This table contains 14 point defects in crystals that contain zirconium. Their change in volume per atom, distance to the site's neighbours and density of states near the Fermi level were computed in the unnamed plane-wave code with r2SCAN+rVV10.

| crystal | crystal structure | defect | change in volume (%) | mean distance to neighbours (Å) | DOS within 0.4 eV of the Fermi level (states/eV per atom) |
|---|---|---|---|---|---|
| ZrHfH4 | Imma | Ta-doped, cell of 24 atoms | -2.30 | 1.971 | 0.2 |
| Zr2Hf2TiN5 | R3m | Sn-doped, cell of 40 atoms | 0.81 | 2.223 | 0.3 |
| ZrNi2Si2 | I4/mmm | Fe-doped, cell of 25 atoms | -0.13 | 2.244 | 0.6 |
| Zr2Ti3N5 | R-3m | 6.67% O | 0.41 | 2.265 | 0.4 |
| ZrN | rock salt | B-doped, cell of 32 atoms | 1.24 | 2.298 | 0.3 |
| Zr3C2 | R-3c | 25% N | -1.72 | 2.306 | 0.6 |
| ZrTa2C3 | P-3m1 | Sc-doped, cell of 24 atoms | -0.46 | 2.315 | 0.3 |
| Zr2Fe | I4/mcm | Mn-doped, cell of 24 atoms | 0.15 | 2.731 | 1.0 |
| ZrRu | CsCl type | W-doped, cell of 32 atoms | -1.12 | 2.749 | 0.4 |
| ScZrGa2Ge2 | Amm2 | Hf-doped, cell of 36 atoms | -0.10 | 2.958 | 0.4 |
| ZrAg5 | P4/mmm | Cd-doped, cell of 24 atoms | 0.60 | 2.974 | 0.5 |
| Zr3TiTe7Se | P3m1 | I-doped, cell of 36 atoms | 0.74 | 2.999 | 0.4 |
| ZrMoSe4 | P-6m2 | Sb-doped, cell of 24 atoms | 0.46 | 3.033 | 0.3 |
| Zr6In2Co | P-62m | 25% Mg | -0.13 | 3.119 | 1.1 |

The change in volume per atom ranges from -2.30 % for Ta-doped ZrHfH4 to 1.24 % for B-doped ZrN. In this set, the change in volume per atom and the distance to the site's neighbours appear to be unrelated. For the 3 entries that contain nitrogen, the mean change in volume per atom comes to 0.82 %. The other entries give a mean of -0.36 %.